Crystals of the Cu3Au type that contain palladium: density and lattice parameter a

Using LDA as implemented in VASP, the density and lattice parameter a were computed for 9 crystals of the Cu3Au type that contain palladium. The table summarizes these values.

```
crystal  density (g/cm³)  a (Å)
K3Pd                2.83  5.082
Cd3Pd              10.55  4.118
Au3Pd              18.17  3.994
CdPd3              11.92  3.917
ScPd3              10.13  3.908
Pd3Re              14.88  3.835
Pd3Tc              12.33  3.827
PdTc3              11.96  3.806
Cu3Pd              10.43  3.616
```

Sorting the crystals by density reveals no consistent pattern in their lattice parameter a.